## Minimum direct gap, effective hole mass and effective electron mass of single layers

The table below lists the minimum direct gap, effective hole mass and effective electron mass of 8 single layers, calculated with rev-vdW-DF2 in CP2K 2026.2. The structures were not relaxed in these runs. They had been relaxed earlier with PBE+D3(BJ).

```
crystal    minimum direct gap (eV)  hole mass (mₑ)  electron mass (mₑ)
Zn2PI                          1.1             0.2                 0.2
HfSe2                          1.5             0.2                 0.3
ZrSeS                          1.2             0.2                 0.4
Hf2TiS6                        0.6             0.2                 0.5
WS2                            1.9             0.4                 0.3
WMoTeSe3                       1.4             0.6                 0.5
PtS2                           1.9             1.8                 0.4
ZrHfN2Cl2                      2.3             8.2                 0.6
```

A larger minimum direct gap mostly went together with a larger effective hole mass. Against the tendency, HfSe2 shows a larger minimum direct gap than WMoTeSe3 (1.5 eV vs. 1.4 eV), while its effective hole mass is smaller (0.2 mₑ vs. 0.6 mₑ).